### Computed effective hole mass, effective electron mass and band gap across crystals with the spinel structure

The table lists the effective hole mass, effective electron mass and band gap of 9 crystals with the spinel structure, calculated with r2SCAN in VASP 6.6.1. The crystal structures had been relaxed beforehand with a different method, PBEsol. The calculations do not provide the mean atomic mass. It is obtained from the formula of each crystal.

```json
[
  {"crystal": "MgSc2O4", "hole mass (mₑ)": 1.19, "electron mass (mₑ)": 0.9, "band gap (eV)": 4.5, "mean atomic mass (u)": 25},
  {"crystal": "Mg2GeO4", "hole mass (mₑ)": 0.98, "electron mass (mₑ)": 0.3, "band gap (eV)": 4.0, "mean atomic mass (u)": 26},
  {"crystal": "MgCr2O4", "hole mass (mₑ)": 2.69, "electron mass (mₑ)": 1.0, "band gap (eV)": 2.1, "mean atomic mass (u)": 27},
  {"crystal": "TiNi2O4", "hole mass (mₑ)": 1.59, "electron mass (mₑ)": 2.2, "band gap (eV)": 1.9, "mean atomic mass (u)": 33},
  {"crystal": "MgSc2S4", "hole mass (mₑ)": 0.59, "electron mass (mₑ)": 0.6, "band gap (eV)": 2.0, "mean atomic mass (u)": 35},
  {"crystal": "ZnAl2S4", "hole mass (mₑ)": 0.61, "electron mass (mₑ)": 0.4, "band gap (eV)": 2.9, "mean atomic mass (u)": 35},
  {"crystal": "Al2CdS4", "hole mass (mₑ)": 0.68, "electron mass (mₑ)": 0.4, "band gap (eV)": 3.0, "mean atomic mass (u)": 42},
  {"crystal": "Al2HgS4", "hole mass (mₑ)": 0.32, "electron mass (mₑ)": 0.2, "band gap (eV)": 1.8, "mean atomic mass (u)": 55},
  {"crystal": "MgSc2Se4", "hole mass (mₑ)": 0.45, "electron mass (mₑ)": 0.5, "band gap (eV)": 1.5, "mean atomic mass (u)": 61}
]
```

TiNi2O4 shows the largest effective electron mass, 2.2 mₑ. At the other end, Al2HgS4 has the smallest effective electron mass, 0.2 mₑ. Crystals with a larger effective hole mass tend to have a larger effective electron mass as well. A departure from this pattern appears for Mg2GeO4 and MgSc2S4. The effective hole mass is larger for Mg2GeO4 (0.98 mₑ) than for MgSc2S4 (0.59 mₑ), yet the effective electron mass is smaller for Mg2GeO4 (0.3 mₑ) than for MgSc2S4 (0.6 mₑ).